Calculated ionisation energy, band gap and electron affinity of films that contain selenium

The table covers 14 films that contain selenium. Their ionisation energy, band gap and electron affinity were obtained from calculations with PBEsol in PySCF. Geometries were taken from a prior relaxation with PBE.

| crystal | crystal structure | film | ionisation energy (eV) | band gap (eV) | electron affinity (eV) |
|---|---|---|---|---|---|
| Cd2SeS(11-20) | P3m1 | 8.6 Å | 5.92 | 1.665 | 4.3 |
| CsRbAu2Se2(010) | – | 11 Å, Rb at the surface | 4.02 | 1.410 | 2.6 |
| BiSeI(010) | Pnma | 6.3 Å | 5.48 | 1.389 | 4.1 |
| In2CdSe4(101) | I-42m | 5.3 Å | 5.88 | 1.256 | 4.6 |
| CdSe(110) | zinc blende | 13.2 Å | 5.75 | 1.042 | 4.7 |
| Pb5Se4S(010) | Immm | 12.4 Å | 4.55 | 0.993 | 3.6 |
| KSbSe2(001) | P2/c | 12.5 Å | 4.97 | 0.969 | 4.0 |
| Cs3RbAg2Au6Se6(010) | – | 11 Å, Ag at the surface | 4.56 | 0.916 | 3.6 |
| La2Se2S(11-20) | P-6m2 | 4.6 Å | 4.54 | 0.881 | 3.7 |
| Cd3Te2Se(010) | Imm2 | 20.6 Å | 5.26 | 0.806 | 4.4 |
| Hg3TeSeS(11-20) | P3m1 | 8.9 Å | 5.20 | 0.713 | 4.5 |
| GeSn2Te2Se(11-20) | P3m1 | 8.7 Å | 4.75 | 0.696 | 4.1 |
| BaAg2SnSe4(001) | I222 | 12.9 Å | 4.88 | 0.489 | 4.4 |
| Sn2Pb3Se3S2(11-20) | R-3m | 6.4 Å | 4.35 | 0.243 | 4.1 |

Cd2SeS(11-20) has the highest ionisation energy in the table (5.92 eV), and CsRbAu2Se2(010) has the lowest ionisation energy (4.02 eV). The ionisation energy follows the electron affinity in most cases: a larger electron affinity, a higher ionisation energy. Compare BaAg2SnSe4(001) and BiSeI(010): electron affinity 4.4 eV and 4.1 eV, ionisation energy 4.88 eV and 5.48 eV. Despite the larger electron affinity, BaAg2SnSe4(001) has the lower ionisation energy. A further exception: Hg3TeSeS(11-20) has the larger electron affinity (4.5 eV against 4.3 eV for Cd2SeS(11-20)), yet its ionisation energy is lower (5.20 eV against 5.92 eV). Splitting the table into the 4 crystals that contain cadmium and the rest gives mean ionisation energies of 5.70 eV and 4.73 eV.